## Crystals of space group C2/m: density, effective electron mass, volume per atom and minimum direct gap

Below are the density, effective electron mass, volume per atom and minimum direct gap for 11 crystals of space group C2/m. I computed every value with PBE in Quantum ESPRESSO.

| crystal | density (g/cm³) | electron mass (mₑ) | volume per atom (Å³) | minimum direct gap (eV) |
|---|---|---|---|---|
| Cs2BrCl | 3.4 | 0.405 | 47.2 | 4.4 |
| GePbI4 | 5.6 | 0.471 | 39.3 | 1.4 |
| LiPbIO | 5.6 | 0.500 | 26.3 | 2.5 |
| Mg4ZnSe5 | 4.5 | 0.286 | 20.6 | 1.2 |
| LaYCu2O4 | 5.1 | 0.724 | 17.0 | 2.6 |
| Sc3InN4 | 5.4 | 0.487 | 11.9 | 1.4 |
| Sc2Si2O7 | 3.3 | 2.066 | 11.8 | 4.5 |
| AlGaCu2O4 | 5.5 | 0.527 | 10.8 | 1.4 |
| Al4GeO8 | 3.8 | 0.408 | 10.3 | 3.8 |
| Si3GeO8 | 4.7 | 0.421 | 8.5 | 3.6 |
| Si3CO8 | 3.9 | 1.940 | 8.0 | 3.3 |

The minimum direct gap of Sc2Si2O7, 4.5 eV, is the largest minimum direct gap here, while that of Mg4ZnSe5, 1.2 eV, is the smallest minimum direct gap. The minimum direct gap and the density tend to move in opposite directions in this table, although a few rows break the pattern. Compare LiPbIO and Mg4ZnSe5. The minimum direct gap of LiPbIO is larger (2.5 eV against 1.2 eV), and still its density is higher (5.6 g/cm³ against 4.5 g/cm³).